## Results: density and band gap of crystals that contain beryllium

The table below lists the density and band gap of 10 crystals that contain beryllium, all calculated with MS2 in VASP.

| crystal | structure | density (g/cm³) | band gap (eV) |
|---|---|---|---|
| BePd | CsCl type | 8.7 | 0.000 |
| BeO | wurtzite | 3.0 | 8.206 |
| BeO | zinc blende | 3.0 | 7.381 |
| BeNi | CsCl type | 6.6 | 0.000 |
| BeAu | CsCl type | 13.7 | 0.000 |
| RbNaBeF4 | P6_3 | 2.8 | 6.729 |
| ZnBeS2 | R3m | 3.4 | 3.190 |
| BeS | zinc blende | 2.4 | 3.628 |
| BeAlNi2 | Heusler | 6.2 | 0.000 |
| CsRbNa2Be2F8 | P3 | 3.0 | 6.756 |

- Broadly speaking, crystals whose density is higher mostly have a smaller band gap.
- One exception is BeO (wurtzite) against BeS: BeO (wurtzite) has the higher density (3.0 g/cm³ against 2.4 g/cm³), yet its band gap is larger, at 8.206 eV compared with 3.628 eV.
- In this set, BeS has the lowest density, at 2.4 g/cm³, and BeAu the highest density, at 13.7 g/cm³.